**A table of gap between filled and empty levels, change in volume per atom and distance to the site's neighbours for point defects in crystals that contain hafnium**

The table below lists the gap between filled and empty levels, change in volume per atom and distance to the site's neighbours of 11 point defects in crystals that contain hafnium, all calculated with PBE in VASP.

```
crystal,crystal structure,defect,gap between filled and empty levels (eV),change in volume (%),mean distance to neighbours (Å)
ZrHfO4,Cmmm,12.5% Ga,0.00,-0.899,2.0549
HfTiO4,Pmma,"Nb-doped, cell of 24 atoms",0.00,1.587,2.0131
ZrHfTi2O8,Imm2,"Ta-doped, cell of 36 atoms",0.00,1.255,2.0072
HfSn3O8,P2/m,"In-doped, cell of 24 atoms",0.00,1.552,2.1678
HfTi3O8,P2/m,12.5% F,0.00,2.664,2.1694
HfSnPb2O6,Amm2,8.33% N,0.02,1.138,2.1590
Zr3Hf3N4O6,Cm,12.5% C,0.12,0.621,2.1804
ZrHf2TiO8,I-4,"Cu-doped, cell of 48 atoms",0.26,0.115,1.8927
ZrHfSi2O8,I-4m2,4.17% N,0.72,0.643,1.7179
Hf2SiGeO8,I-4,"Nb-doped, cell of 24 atoms",1.03,-0.771,2.1850
HfGeO4,Cmmm,"Si-doped, cell of 24 atoms",1.52,-2.148,1.8565
```

On the whole, change in volume per atom and gap between filled and empty levels pull in opposite directions here: where the change in volume per atom is larger, the gap between filled and empty levels is usually smaller. Counterexample: ZrHfSi2O8 with 4.17% N, change in volume per atom 0.643 %, gap between filled and empty levels 0.72 eV, against ZrHfO4 with 12.5% Ga, change in volume per atom -0.899 %, gap between filled and empty levels 0.00 eV. The change in volume per atom is larger for ZrHfSi2O8 with 4.17% N, the gap between filled and empty levels larger.